Listed below are the maximum atomic spin moment and maximum shift of a host atom of 7 point defects in crystals that contain arsenic, as obtained from calculations at the PBEsol level with the unnamed plane-wave code.

| crystal | crystal structure | defect | max. spin moment of an atom (μB) | max. shift of a host atom (Å) |
|---|---|---|---|---|
| EuIn2As2 | P6_3/mmc | In interstitial, cell of 31 atoms | 6.7 | 1.870 |
| TbCuAs2 | P4/nmm | Tb vacancy, cell of 31 atoms | 5.9 | 0.046 |
| Zn3CrAs2Cl2 | Cmm2 | As-on-Zn antisite (site 1 of 2), cell of 32 atoms | 3.1 | 0.718 |
| LaCrAsS | P4/nmm | La vacancy, cell of 31 atoms | 2.8 | 0.153 |
| KFe2As2 | I4/mmm | Fe vacancy, cell of 24 atoms | 1.4 | 0.135 |
| Ga3In3SbAs5 | P3m1 | Ga vacancy (site 1 of 3), cell of 35 atoms | 0.1 | 0.444 |
| Al4As3P | Amm2 | P interstitial, cell of 65 atoms | 0.1 | 1.115 |

No consistent tendency in the maximum atomic spin moment can be read from the maximum shift of a host atom for this set of crystals.